Band gaps of crystals that contain gallium

This table covers 8 crystals that contain gallium. Their band gaps were calculated with PBE+D3 using SIESTA 5.4.2. The crystal structures had been relaxed with PBEsol before these calculations. The mean atomic mass is not a calculated result. It follows from the chemical formula.

| crystal | structure | band gap (eV) | mean atomic mass (u) |
|---|---|---|---|
| GaInSb2 | Cm | 0.00 | 107 |
| GaInSb2 | P3m1 | 0.00 | 107 |
| Ga5SbAs4 | Imm2 | 0.24 | 77 |
| GaIn3P4 | P-43m | 0.97 | 67 |
| Ga3As2P | P3m1 | 1.00 | 65 |
| GaInP2 | P3m1 | 0.76 | 62 |
| Ga3AsP2 | Cmc2_1 | 1.16 | 58 |
| AlGa2P3 | I-4m2 | 1.61 | 43 |

The 5 crystals that contain phosphorus have a mean band gap of 1.10 eV. The others average 0.08 eV. In most cases, a crystal whose mean atomic mass is higher has a smaller band gap. Against the trend, GaIn3P4 combines a higher mean atomic mass than GaInP2 (67 u versus 62 u) with a larger band gap (0.97 eV versus 0.76 eV).